On the density and volume per atom of crystals with the fluorite structure

Calculations with PBE in the unnamed code were made for 8 crystals with the fluorite structure, and the density and volume per atom obtained from them are listed below. The mean atomic mass was not a result of the calculations. It followed directly from the formula.

```
crystal  density (g/cm³)  volume per atom (Å³)  mean atomic mass (u)
PbO2                10.0                  13.2                    80
TaIn2                8.9                  25.5                   137
YTl2                 8.6                  32.2                   166
PbSe2                6.7                  30.1                   122
SbAs2                5.8                  26.0                    91
PbS2                 5.8                  26.1                    90
CaSn2                4.7                  32.4                    92
CsAs2                4.2                  37.6                    94
```

As a tendency, the volume per atom decreased across the table as the density increased. One exception was YTl2: its density was higher than that of SbAs2 (8.6 g/cm³ against 5.8 g/cm³), yet its volume per atom, 32.2 Å³, was larger than the 26.0 Å³ of SbAs2. YTl2 was the denser of the two even though its volume per atom was larger. The reason was the mass of its atoms: their mean mass was 166 u, against 91 u for SbAs2, and density is the mean atomic mass divided by the volume per atom. Splitting the table into the 3 crystals that contain lead and the rest gave mean values of the volume per atom of 23.1 Å³ and 30.7 Å³, respectively. The volume per atom increased step by step along the series PbO2 13.2 Å³, PbS2 26.1 Å³, PbSe2 30.1 Å³, in which one element moved down its group and nothing else changed.